**Crystals of space group P-4m2 compared by bulk modulus and shear modulus**

Here we compare 19 crystals of space group P-4m2 by their bulk modulus and shear modulus. All values come from calculations with MACE-MPA-0 in MACE.

```json
[
  {"crystal": "CdSnAs2", "bulk modulus (GPa)": 46.30, "shear modulus (GPa)": 12.4},
  {"crystal": "CdCoTe2", "bulk modulus (GPa)": 35.65, "shear modulus (GPa)": 13.0},
  {"crystal": "Mg4Te3Se", "bulk modulus (GPa)": 39.30, "shear modulus (GPa)": 13.4},
  {"crystal": "CdFeTe2", "bulk modulus (GPa)": 41.39, "shear modulus (GPa)": 13.8},
  {"crystal": "Mn2TeSe", "bulk modulus (GPa)": 42.01, "shear modulus (GPa)": 14.4},
  {"crystal": "ZrSnC2", "bulk modulus (GPa)": 100.89, "shear modulus (GPa)": 23.7},
  {"crystal": "Ga6BiSbAs4", "bulk modulus (GPa)": 50.92, "shear modulus (GPa)": 24.6},
  {"crystal": "Al2Ga2Sb3As", "bulk modulus (GPa)": 53.67, "shear modulus (GPa)": 26.4},
  {"crystal": "Ga2SbAs", "bulk modulus (GPa)": 50.86, "shear modulus (GPa)": 27.4},
  {"crystal": "Ga3CuP2Te2", "bulk modulus (GPa)": 60.76, "shear modulus (GPa)": 28.5},
  {"crystal": "Ga3CuP2Se2", "bulk modulus (GPa)": 67.87, "shear modulus (GPa)": 32.2},
  {"crystal": "Sc2PdPtSb2", "bulk modulus (GPa)": 104.03, "shear modulus (GPa)": 43.2},
  {"crystal": "Fe3Cu3Sb2", "bulk modulus (GPa)": 112.98, "shear modulus (GPa)": 46.2},
  {"crystal": "NiPdPt2Si2", "bulk modulus (GPa)": 170.60, "shear modulus (GPa)": 50.4},
  {"crystal": "TaIr2Mo5", "bulk modulus (GPa)": 256.46, "shear modulus (GPa)": 80.5},
  {"crystal": "Cr3Ga2Fe3C2", "bulk modulus (GPa)": 162.58, "shear modulus (GPa)": 85.5},
  {"crystal": "Fe2Ni3Pt3", "bulk modulus (GPa)": 217.13, "shear modulus (GPa)": 89.1},
  {"crystal": "TiAl2Co2W", "bulk modulus (GPa)": 186.84, "shear modulus (GPa)": 91.3},
  {"crystal": "MnFeCo2Ni4", "bulk modulus (GPa)": 185.26, "shear modulus (GPa)": 97.7}
]
```

As a rule, the bulk modulus is higher where the shear modulus is higher. Ga2SbAs runs against this tendency: its shear modulus is higher than that of ZrSnC2 (27.4 GPa against 23.7 GPa), yet its bulk modulus is lower (50.86 GPa against 100.89 GPa).

MnFeCo2Ni4 and TaIr2Mo5 also break the tendency: MnFeCo2Ni4 has the higher shear modulus, 97.7 GPa against 80.5 GPa, but its bulk modulus of 185.26 GPa is lower than the 256.46 GPa of TaIr2Mo5. Of all entries, MnFeCo2Ni4 has the highest shear modulus, at 97.7 GPa, and CdSnAs2 the lowest shear modulus, at 12.4 GPa. Splitting the table, we find a mean shear modulus of 79.1 GPa for the 3 crystals that contain nickel and of 36.0 GPa for all others.